Minimum optical phonon frequency, density and bulk modulus, crystals of three elements

Below are minimum optical phonon frequency, density and bulk modulus of 9 crystals of three elements. All values were calculated with PET-OMAD-S in UPET.

```json
[
  {"crystal": "YTaC2", "structure": "R-3m", "min. optical phonon at Γ (cm⁻¹)": 145.49, "density (g/cm³)": 9.5, "bulk modulus (GPa)": 220},
  {"crystal": "AlCuAg", "structure": "Imma", "min. optical phonon at Γ (cm⁻¹)": 40.68, "density (g/cm³)": 7.7, "bulk modulus (GPa)": 111},
  {"crystal": "LuBO3", "structure": "R-3c", "min. optical phonon at Γ (cm⁻¹)": 86.94, "density (g/cm³)": 6.7, "bulk modulus (GPa)": 110},
  {"crystal": "Zn5Te3Se2", "structure": "Cm", "min. optical phonon at Γ (cm⁻¹)": 47.95, "density (g/cm³)": 5.6, "bulk modulus (GPa)": 53},
  {"crystal": "Y5GaN6", "structure": "P-6m2", "min. optical phonon at Γ (cm⁻¹)": 88.00, "density (g/cm³)": 5.2, "bulk modulus (GPa)": 133},
  {"crystal": "Al3GaSb4", "structure": "I-42m", "min. optical phonon at Γ (cm⁻¹)": 63.27, "density (g/cm³)": 4.6, "bulk modulus (GPa)": 47},
  {"crystal": "Sc3Al2N5", "structure": "Immm", "min. optical phonon at Γ (cm⁻¹)": 113.44, "density (g/cm³)": 4.3, "bulk modulus (GPa)": 218},
  {"crystal": "TiSi3O8", "structure": "Cmmm", "min. optical phonon at Γ (cm⁻¹)": 150.57, "density (g/cm³)": 4.3, "bulk modulus (GPa)": 267},
  {"crystal": "BSi2As", "structure": "I-42d", "min. optical phonon at Γ (cm⁻¹)": 142.90, "density (g/cm³)": 3.7, "bulk modulus (GPa)": 106}
]
```

Bulk modulus tends to be higher where minimum optical phonon frequency is higher. Al3GaSb4 and AlCuAg go against this: Al3GaSb4 has the higher minimum optical phonon frequency (63.27 cm⁻¹ against 40.68 cm⁻¹) but the lower bulk modulus (47 GPa against 111 GPa). The highest bulk modulus belongs to TiSi3O8 (267 GPa), the lowest bulk modulus to Al3GaSb4 (47 GPa).